Calculations with r2SCAN+D3(BJ) in VASP gave the work function and mean nearest-neighbour distance of 13 sheets that contain tantalum, which are collected in this table.

```
crystal                         form  work function (eV)  mean nearest-neighbour distance (Å)
TaMoS4                      2 layers                 6.1                                 2.42
TaS2       parallel, S over a hollow                 6.1                                 2.47
TaWS4                   single layer                 6.0                                 2.42
TaWMo2S8                    2 layers                 5.9                                 2.41
TaNbPdS6                single layer                 5.7                                 2.40
TaSn3Se8                single layer                 5.6                                 2.65
TaMoSe4                 single layer                 5.6                                 2.55
Ta2PdSe6                single layer                 5.2                                 2.53
TaTe2                   single layer                 4.9                                 2.74
TaSe2                   single layer                 4.7                                 2.59
HfTaTe2S2                   3 layers                 4.7                                 2.59
HfTaTe4                 single layer                 4.5                                 2.82
TaIrTe4                 single layer                 4.5                                 2.69
```

- The largest mean nearest-neighbour distance in the table, 2.82 Å, was found for HfTaTe4. The smallest, 2.40 Å, was found for TaNbPdS6.
- Crystals with a larger mean nearest-neighbour distance mostly had a smaller work function.
- The tendency did not hold for TaS2 and TaNbPdS6. TaS2 had a mean nearest-neighbour distance of 2.47 Å and a work function of 6.1 eV, while TaNbPdS6 had 2.40 Å and 5.7 eV, so the larger mean nearest-neighbour distance came with the larger work function.